Each row is one of 6 crystals of space group P4/mmm, and the columns give the formation energy and mean nearest-neighbour distance. The numbers are calculated, using PBEsol as implemented in GPAW.

```
crystal	formation energy (eV/atom)	mean nearest-neighbour distance (Å)
LaMgNO	-1.77	2.331
TiRuPb2O6	-1.68	2.109
CuSnPF	-0.66	2.236
TaAl	-0.22	2.806
AuBi3	0.15	2.864
SiSnSb2	0.25	3.041
```

If you scan the mean nearest-neighbour distance column, the top value belongs to SiSnSb2 with 3.041 Å and the bottom value to TiRuPb2O6 with 2.109 Å. If you sort by mean nearest-neighbour distance, the formation energy tends to climb along with it. It is a tendency, not a strict rule. Not every pair fits. For LaMgNO the mean nearest-neighbour distance is 2.331 Å and for TiRuPb2O6 it is 2.109 Å, so LaMgNO is ahead there. Its formation energy, however, is lower: -1.77 eV/atom for LaMgNO, -1.68 eV/atom for TiRuPb2O6.